Volume per atom, density and density of states near the Fermi level for crystals of space group P3m1

We start from a table of 13 crystals of space group P3m1. For each one it gives the volume per atom, density and density of states near the Fermi level, as calculated with PBE in Quantum ESPRESSO.

\begin{tabular}{lrrr}
\hline
crystal & volume per atom (Å³) & density (g/cm³) & DOS within 0.2 eV of the Fermi level (states/eV per atom) \\
\hline
Ga2SbP & 25.17 & 4.82 & 0.056 \\
B3SbAsN & 12.93 & 5.20 & 0.104 \\
AlInAs2N4 & 14.07 & 5.13 & 0.113 \\
Si3Ge2C & 17.86 & 3.74 & 0.115 \\
MoSiN2 & 10.56 & 5.98 & 0.116 \\
Ga2InBi3 & 35.66 & 6.84 & 0.136 \\
Ta2NbVN4 & 12.54 & 9.30 & 0.362 \\
TaNb2CN2 & 11.14 & 10.11 & 0.411 \\
GaBSbAs & 20.44 & 5.63 & 0.444 \\
AlNiCu & 12.51 & 6.60 & 0.553 \\
NiSnN2 & 13.14 & 6.49 & 0.609 \\
CoRu & 12.48 & 10.65 & 1.123 \\
Co7SiGe & 11.15 & 8.49 & 1.173 \\
\hline
\end{tabular}

On the whole, a higher density of states near the Fermi level goes with a higher density in this table. Check NiSnN2 and Ta2NbVN4 for yourself. NiSnN2 has the higher density of states near the Fermi level (0.609 states/eV per atom, against 0.362 states/eV per atom for Ta2NbVN4), yet its density (6.49 g/cm³) is lower than that of Ta2NbVN4 (9.30 g/cm³). Of the crystals in the table, CoRu has the highest density, 10.65 g/cm³, and Si3Ge2C the lowest, 3.74 g/cm³.